This table collects degree of spin polarisation near the Fermi level, formation energy, density and volume per atom for 8 crystals that contain cobalt, each calculated with PBE in VASP 6.6.1. Densities from PBE are usually slightly too low, because the volumes it gives are slightly larger than measured.

```
crystal    structure  degree of spin polarisation (%)  formation energy (eV/atom)  density (g/cm³)  volume per atom (Å³)
CaFeCoSb2      I-4m2                            13.70                      -0.245            6.400                  20.7
CoAg2Au         Pmm2                            72.27                       0.242           12.025                  16.3
InCo4Bi        P-6m2                            66.32                       0.409           10.479                  14.8
Fe2CoAu         Pmmm                            51.76                       0.085           11.505                  13.3
Co2Pd       P6_3/mmc                            79.68                       0.203            9.677                  12.8
Fe3CoNi2      P4/mmm                            56.68                      -0.024            8.418                  11.3
Co7Cu           Cmm2                            68.78                       0.064            9.015                  11.0
Zn2Co6BN      P4/mmm                            33.66                      -0.059            7.972                  10.6
```

On the whole, degree of spin polarisation near the Fermi level follows formation energy: where the formation energy is higher, the degree of spin polarisation near the Fermi level tends to be higher. InCo4Bi and Co2Pd go against this: InCo4Bi has the higher formation energy of the two (0.409 eV/atom against 0.203 eV/atom), yet its degree of spin polarisation near the Fermi level is lower, 66.32 % against 79.68 %. The highest degree of spin polarisation near the Fermi level in the table belongs to Co2Pd, at 79.68 %, and the lowest to CaFeCoSb2, at 13.70 %. For the 3 entries that contain iron, the mean degree of spin polarisation near the Fermi level comes to 40.71 %, while the rest come to 64.14 %.